I ran PBE calculations in VASP for 15 crystals of space group P6_3/mmc, and the table gives the resulting formation energy and volume per atom. The mean atomic mass was derived from the formula rather than from the runs.

<table>
<tr><th>crystal</th><th>formation energy (eV/atom)</th><th>mean atomic mass (u)</th><th>volume per atom (Å³)</th></tr>
<tr><td>TiCd2</td><td>0.17</td><td>90.9</td><td>20.55</td></tr>
<tr><td>Dy9Cr4P</td><td>0.01</td><td>121.5</td><td>23.99</td></tr>
<tr><td>V2Al3C4</td><td>−0.11</td><td>25.7</td><td>10.36</td></tr>
<tr><td>CdPd2</td><td>−0.16</td><td>108.4</td><td>17.67</td></tr>
<tr><td>Dy4Mn5Co3</td><td>−0.01</td><td>91.8</td><td>15.72</td></tr>
<tr><td>Ga9Ni3Si</td><td>−0.13</td><td>64.0</td><td>15.23</td></tr>
<tr><td>TiCuAs</td><td>−0.35</td><td>62.1</td><td>15.21</td></tr>
<tr><td>CaReH9</td><td>−0.21</td><td>21.4</td><td>8.36</td></tr>
<tr><td>Sc2Co3Si</td><td>−0.61</td><td>49.1</td><td>13.59</td></tr>
<tr><td>ErMnGe3</td><td>−0.32</td><td>88.0</td><td>17.89</td></tr>
<tr><td>Na2AgSn</td><td>−0.15</td><td>68.1</td><td>26.70</td></tr>
<tr><td>KAu2</td><td>−0.30</td><td>144.3</td><td>23.64</td></tr>
<tr><td>MgCu2Sn</td><td>−0.07</td><td>67.5</td><td>16.97</td></tr>
<tr><td>MgAgN</td><td>0.21</td><td>48.7</td><td>14.66</td></tr>
<tr><td>BaMn9As5</td><td>−0.21</td><td>67.1</td><td>15.86</td></tr>
</table>

Of all the crystals in the table, Na2AgSn came out with the largest volume per atom, 26.70 Å³, while CaReH9 came out with the smallest volume per atom, 8.36 Å³. There was a general tendency for a higher mean atomic mass to go with a larger volume per atom. CdPd2 and Na2AgSn did not fit this. The mean atomic mass of CdPd2 was higher (108.4 u against 68.1 u), but its volume per atom was smaller, 17.67 Å³ against 26.70 Å³. The comparison of Dy4Mn5Co3 with ErMnGe3 was one more case that did not follow the trend. The mean atomic mass was higher for Dy4Mn5Co3, at 91.8 u compared with 88.0 u for ErMnGe3, yet the volume per atom of Dy4Mn5Co3 was smaller, at 15.72 Å³ compared with 17.89 Å³.